# Computed volume per atom and density of states near the Fermi level for crystals that contain tantalum

Using PBE in CP2K, we calculated the volume per atom and density of states near the Fermi level of 8 crystals that contain tantalum, and the results are collected in the table below. Unlike the other columns, the mean atomic mass was not calculated but simply read off the chemical formula.

```
crystal             volume per atom (Å³)  mean atomic mass (u)  DOS within 0.2 eV of the Fermi level (states/eV per atom)
Ta2CrN3 (P-62m)                   10.806                 75.99                                                        0.3
Ta3Sn (P6_3/mmc)                  19.223                165.39                                                        1.1
ScTaGe2Te2 (P4mm)                 21.320                104.39                                                        0.3
Ta3Ag (Cu3Au type)                17.947                162.68                                                        1.2
ZrTa2C3 (P-3m1)                   11.715                 81.53                                                        0.3
Ta2NbC3 (Immm)                    11.191                 81.81                                                        0.3
TaNbAl6 (P4/mmm)                  15.995                 54.47                                                        0.1
TaNbN2 (P4/mmm)                   10.699                 75.47                                                        0.4
```

For volume per atom, ScTaGe2Te2 sits at the upper end of the table with 21.320 Å³ and TaNbN2 at the lower end with 10.699 Å³. Where the volume per atom is larger, the mean atomic mass is usually higher as well. One pair that breaks the pattern is TaNbAl6 and Ta2CrN3. Although TaNbAl6 has a larger volume per atom (15.995 Å³, compared with 10.806 Å³ for Ta2CrN3), its mean atomic mass is lower (54.47 u, compared with 75.99 u).